Results for point defects in crystals that contain molybdenum: defect formation energy and maximum gap near the Fermi level

We report the calculated defect formation energy and maximum gap near the Fermi level of 15 point defects in crystals that contain molybdenum. All values come from r2SCAN+rVV10 runs in VASP.

\begin{tabular}{lrrrr}
\hline
crystal & crystal structure & defect & defect formation energy (eV) & max. gap near the Fermi level (eV) \\
\hline
WMo2Te4Se2 & P-6m2 & H interstitial, cell of 37 atoms & 0.65 & 0.62 \\
Mo4Se7S & P3m1 & H interstitial, cell of 37 atoms & 1.23 & 0.40 \\
MoS2 & P6\_3/mmc & Cu interstitial, cell of 25 atoms & 1.31 & 0.72 \\
Mo2TeS3 & P3m1 & Te vacancy, cell of 23 atoms & 1.56 & 0.23 \\
Mo2TeSe2S & P3m1 & Te vacancy, cell of 23 atoms & 2.01 & 0.52 \\
MoTe2 & R3m & Te vacancy (site 1 of 2), cell of 35 atoms & 2.32 & 0.60 \\
MoTeSe & P6\_3mc & Te vacancy, cell of 23 atoms & 2.65 & 0.26 \\
WMo3Te7S & Cm & Te vacancy (site 1 of 7), cell of 23 atoms & 2.79 & 0.26 \\
Mo2SBr2 & Cmcm & Br-on-S antisite (6-fold site), cell of 30 atoms & 3.05 & 1.22 \\
WMo3Te8 & Imm2 & Te vacancy (site 3 of 4), cell of 23 atoms & 3.06 & 0.20 \\
TaReMo2S8 & Pmm2 & S vacancy (site 2 of 4), cell of 23 atoms & 3.37 & 0.51 \\
MoO3 & P2\_1/m & O vacancy (site 2 of 3), cell of 31 atoms & 4.89 & 1.46 \\
Mo2TeSe3 & P3m1 & Mo-on-Se antisite (site 2 of 3), cell of 24 atoms & 5.06 & 0.52 \\
MoSe2 & P6\_3/mmc & Mo vacancy, cell of 23 atoms & 5.62 & 0.28 \\
WMoTe2Se2 & P3m1 & W-on-Se antisite (next to 3 Mo), cell of 24 atoms & 5.67 & 0.38 \\
\hline
\end{tabular}

The O vacancy in MoO3 has the largest maximum gap near the Fermi level in the table at 1.46 eV, while the Te vacancy in WMo3Te8 has the smallest at 0.20 eV. No consistent trend connects the defect formation energy with the maximum gap near the Fermi level here. The mean maximum gap near the Fermi level is 0.40 eV among the 9 crystals that contain tellurium and 0.77 eV among the others. The Br-on-S antisite in Mo2SBr2 and the Te vacancy in WMo3Te8 have nearly the same defect formation energy (3.05 eV and 3.06 eV) but clearly different maximum gaps near the Fermi level (1.22 eV and 0.20 eV).